Minimum direct gap and electron affinity of sheets that contain antimony

The table gives calculated values of the minimum direct gap and electron affinity for 8 sheets that contain antimony. The calculations were done in GPAW 26.7.0 with PBE0@PBE. The crystal structures used here had been relaxed beforehand with a different method, r2SCAN+D3(BJ).

```
crystal              form  minimum direct gap (eV)  electron affinity (eV)
SbAsI6       single layer                      3.5                   3.440
BiSb3Te6         2 layers                      1.3                   3.962
Bi2Sb2Te5S   single layer                      2.0                   3.947
Bi3SbTe6     single layer                      2.1                   3.949
Bi5SbTe9     single layer                      2.1                   3.977
Sb4Se3S3         2 layers                      2.4                   3.790
BiSb3Te3Se3  single layer                      1.9                   4.142
SbBr3            2 layers                      4.3                   3.317
```

The largest minimum direct gap is found for SbBr3 and the smallest for BiSb3Te6, with values of 4.3 eV and 1.3 eV. The minimum direct gap and the electron affinity tend to move in opposite directions, so a larger minimum direct gap usually comes with a smaller electron affinity. An exception is Bi5SbTe9: its minimum direct gap is larger than that of Bi2Sb2Te5S (2.1 eV against 2.0 eV), yet its electron affinity is larger (3.977 eV against 3.947 eV). A mean minimum direct gap of 1.9 eV is found for the 5 crystals that contain tellurium, while the other crystals have a mean of 3.4 eV.